Films with (100) faces: minimum direct gap, ionisation energy and electron affinity

The table lists the minimum direct gap, ionisation energy and electron affinity of 10 films with (100) faces, calculated with PBEsol in SIESTA. Before these calculations, all structures had been relaxed with r2SCAN.

```
crystal	crystal structure	film	minimum direct gap (eV)	ionisation energy (eV)	electron affinity (eV)
GeO2(100)	rutile	4.4 Å	2.694	8.497	5.85
HfO2(100)	Pca2_1	5.2 Å	4.064	7.285	3.22
Sc2O3(100)	C2/m	16.9 Å	3.722	6.500	2.78
Li2GePbS4(100)	I-42m	6.5 Å	1.931	6.153	4.24
Ca3H2I4(100)	I4/mmm	8.9 Å	3.480	6.067	2.59
Cu2GeS3(100)	Imm2	3.7 Å	1.062	5.088	4.03
Mg5ZnO6(100)	C2/m	19.0 Å	3.674	4.891	1.43
Sc3Al2N5(100)	C2/m	17.6 Å	0.898	3.812	3.00
YSc4N5(100)	C2/m	18.6 Å	0.301	3.598	3.33
La2BiN(100)	P4/nmm	4.8 Å	0.823	2.883	2.10
```

The ionisation energy is highest for GeO2(100) and lowest for La2BiN(100), at 8.497 eV and 2.883 eV. Crystals with a larger minimum direct gap mostly have a higher ionisation energy as well. One exception is Mg5ZnO6(100). Its minimum direct gap is larger than that of Li2GePbS4(100), 3.674 eV against 1.931 eV, but its ionisation energy is lower, 4.891 eV against 6.153 eV. One more counterexample is given by Sc2O3(100) and GeO2(100). The minimum direct gap of Sc2O3(100), 3.722 eV, is larger than the 2.694 eV of GeO2(100), yet the ionisation energy of Sc2O3(100), 6.500 eV, is lower than the 8.497 eV of GeO2(100).